Each row of the table belongs to one of 6 crystals of space group I4/mmm and shows its Fermi velocity, density of states near the Fermi level, density and mean nearest-neighbour distance, as GPAW 26.7.0 calculates them with PW91.

```
crystal  mean Fermi velocity (×10⁵ m/s)  DOS within 0.2 eV of the Fermi level (states/eV per atom)  density (g/cm³)  mean nearest-neighbour distance (Å)
TaAl3                              3.36                                                      0.160              6.8                               2.7300
Si2Sn                             11.68                                                      0.472              4.9                               2.6818
TiAl3                              4.53                                                      0.448              3.3                               2.7219
Li3In                              6.86                                                      0.392              3.0                               2.9414
NbNi3                              3.91                                                      0.436              9.0                               2.5706
VNi3                               2.62                                                      0.705              8.4                               2.4961
```

In most cases, a crystal with a higher density shows a smaller mean nearest-neighbour distance. Compare TaAl3 with Si2Sn: the density is 6.8 g/cm³ for TaAl3 and 4.9 g/cm³ for Si2Sn, while the mean nearest-neighbour distance is 2.7300 Å and 2.6818 Å. So the crystal with the higher density here has the larger mean nearest-neighbour distance. Of all entries, Li3In has the largest mean nearest-neighbour distance, at 2.9414 Å, and VNi3 the smallest mean nearest-neighbour distance, at 2.4961 Å.